Calculations with GFN1-xTB in tblite gave the change in volume per atom and distance to the site's neighbours of 12 point defects in crystals that contain carbon, which are collected in the table.

```
crystal   crystal structure                      defect  change in volume (%)  mean distance to neighbours (Å)
Ti4C3                  R-3m   P-doped, cell of 28 atoms                   3.9                           2.5761
Ge7SnC4                P3m1                     8.33% P                   3.4                           2.4974
Ti4C3N                 R-3m  Cl-doped, cell of 32 atoms                   3.9                           2.3260
Ti3MoCN3               Amm2  Bi-doped, cell of 32 atoms                   3.7                           2.3258
Ti4CN3                Pm-3m   S-doped, cell of 32 atoms                   4.0                           2.2970
Si4Ge3C               P-43m                      25% Al                   3.0                           2.2637
Ti3CN2                P-3m1                    8.33% Hf                   1.2                           2.2078
Si3GeC4               P-43m  Sb-doped, cell of 32 atoms                   0.7                           2.1233
Ti8CN3                 Cmmm   O-doped, cell of 24 atoms                   0.3                           2.1058
TiSi5C6                P3m1  Sb-doped, cell of 48 atoms                   0.6                           2.1018
VC                rock salt                      25% Ti                   0.9                           2.0690
C                      R-3m                        2% B                   0.9                           1.4961
```

The distance to the site's neighbours ranges from 1.4961 Å for C with 2% B to 2.5761 Å for P-doped Ti4C3. In general, the change in volume per atom is larger where the distance to the site's neighbours is larger. Against the tendency, Ge7SnC4 with 8.33% P shows a larger distance to the site's neighbours than S-doped Ti4CN3 (2.4974 Å against 2.2970 Å) together with a smaller change in volume per atom (3.4 % against 4.0 %). Another exception is found for O-doped Ti8CN3 and C with 2% B. Although O-doped Ti8CN3 has the larger distance to the site's neighbours (2.1058 Å, against 1.4961 Å for C with 2% B), its change in volume per atom of 0.3 % is smaller than that of C with 2% B, which is 0.9 %.